# Point defects in crystals that contain nitrogen: outward shift of the neighbours and maximum shift of a host atom

Calculated outward shift of the neighbours and maximum shift of a host atom (method PBE, code Quantum ESPRESSO) are tabulated for 8 point defects in crystals that contain nitrogen.

| crystal | crystal structure | defect | mean outward shift of neighbours (Å) | max. shift of a host atom (Å) |
|---|---|---|---|---|
| Sc2Al3In3N8 | Cmm2 | Al vacancy (site 2 of 2), cell of 31 atoms | 0.481 | 0.5 |
| Al2Ga4PN5 | P3m1 | Al vacancy (site 2 of 2), cell of 35 atoms | 0.476 | 0.6 |
| HfNbN2 | P-6m2 | Nb vacancy, cell of 35 atoms | 0.111 | 0.1 |
| YScAlN3 | P3m1 | N vacancy (next to 3 Al and 3 Y), cell of 23 atoms | 0.066 | 0.1 |
| VMoN2 | P-3m1 | V vacancy, cell of 35 atoms | 0.054 | 0.1 |
| TaW2N3 | P-6m2 | W vacancy, cell of 23 atoms | 0.046 | 0.1 |
| Si2GeN4 | Pm | Ge vacancy (site 2 of 2), cell of 27 atoms | 0.030 | 0.2 |
| Si5GeN8 | Pm | N vacancy (site 6 of 8), cell of 27 atoms | −0.032 | 0.0 |

The Al vacancy in Al2Ga4PN5 marks the upper end of the maximum shift of a host atom range with 0.6 Å, and the N vacancy in Si5GeN8 the lower end with 0.0 Å. Crystals with a larger maximum shift of a host atom tend to have a larger outward shift of the neighbours as well. The trend does not hold for the Ge vacancy in Si2GeN4 compared with the Nb vacancy in HfNbN2. With a maximum shift of a host atom of 0.2 Å against 0.1 Å, the Ge vacancy in Si2GeN4 still has the smaller outward shift of the neighbours, 0.030 Å against 0.111 Å. Averaged over the 3 crystals that contain aluminium, the maximum shift of a host atom is 0.4 Å, against 0.1 Å for the rest.